**Films with (11-20) faces: ionisation energy, surface energy and mean nearest-neighbour distance**

Here are 9 films with (11-20) faces. We calculated their ionisation energy, surface energy and mean nearest-neighbour distance with PBEsol, using VASP 6.6.1.

```
crystal            crystal structure   film  ionisation energy (eV)  surface energy (J/m²)  mean nearest-neighbour distance (Å)
LiAg2BrCl2(11-20)               P3m1  7.7 Å                   6.209                    0.1                               2.4354
Zn2PI(11-20)                     R3m  6.0 Å                   5.631                    0.4                               2.3496
AlB3N4(11-20)                   P3m1  5.4 Å                   5.545                    0.6                               1.4716
CdO(11-20)                  wurtzite  9.1 Å                   5.931                    0.8                               2.1505
SnGeSiC(11-20)                  P3m1  3.7 Å                   4.839                    0.9                               1.9924
Y2O3(11-20)                    P-3m1  3.6 Å                   4.599                    1.3                               2.1080
AlAgO2(11-20)                   R-3m  8.6 Å                   5.201                    1.4                               1.8960
Y2ScAlN4(11-20)                  R3m  8.1 Å                   3.080                    2.2                               2.1240
LiTaO2(11-20)               P6_3/mmc  7.2 Å                   3.191                    2.5                               1.9753
```

Now compare the ionisation energy with the surface energy. A higher ionisation energy mostly comes with a lower surface energy. The trend isn't perfect. Compare CdO(11-20) with Zn2PI(11-20). Ionisation energy: 5.931 eV and 5.631 eV. Surface energy: 0.8 J/m² and 0.4 J/m². So CdO(11-20) has the higher ionisation energy, but its surface energy is higher. For the ionisation energy, the two ends are LiAg2BrCl2(11-20) at 6.209 eV and Y2ScAlN4(11-20) at 3.080 eV.